Bulk modulus, formation energy, transverse speed of sound and estimated Vickers hardness of crystals that contain phosphorus

Calculations with MACE-MPA-0 in MACE 0.3.16 were carried out for 12 crystals that contain phosphorus, and the resulting bulk modulus, formation energy, transverse speed of sound and estimated Vickers hardness are tabulated below.

```
crystal             bulk modulus (GPa)  formation energy (eV/atom)  transverse speed of sound (km/s)  estimated Vickers hardness (GPa)
AlGa3PN3 (P3m1)                  116.8                     −0.5459                             3.658                                10
Al3GaP2N2 (Pm)                   104.0                     −0.6631                             3.845                                 7
GaB2P3 (P3m1)                    109.5                     −0.1879                             3.591                                 7
Al4AsP3 (Amm2)                    94.6                     −0.5923                             3.969                                 6
Al4Ga3As3P4 (R3m)                 84.9                     −0.4872                             3.350                                 6
Al3As2P (Imm2)                    89.2                     −0.5356                             3.472                                 6
Al2Ga4Sb3P3 (Cm)                  67.0                     −0.2850                             2.759                                 5
Ga3InSbAs2P (Pmm2)                57.9                     −0.2753                             2.380                                 4
Ga2In2SbP3 (Amm2)                 62.1                     −0.2230                             2.428                                 4
In4As3P (I-42m)                   57.5                     −0.2472                             2.112                                 3
In3SbP2 (I-4m2)                   55.9                     −0.1687                             2.133                                 3
GaIn3Sb3P (Amm2)                  44.3                     −0.1032                             1.912                                 3
```

The highest formation energy in the table is found for GaIn3Sb3P (−0.1032 eV/atom), the lowest for Al3GaP2N2 (−0.6631 eV/atom). The formation energy mostly decreases as the transverse speed of sound increases. This does not hold for GaB2P3 and Al2Ga4Sb3P3. The transverse speed of sound of GaB2P3 is higher, 3.591 km/s against 2.759 km/s, while its formation energy is higher, −0.1879 eV/atom against −0.2850 eV/atom. For AlGa3PN3 and GaB2P3, the transverse speed of sound is almost the same (3.658 km/s, 3.591 km/s), whereas the formation energy is clearly different (−0.5459 eV/atom, −0.1879 eV/atom). Averaged over the 6 crystals that contain aluminium, the formation energy is −0.5182 eV/atom. Over the other crystals it is −0.2009 eV/atom.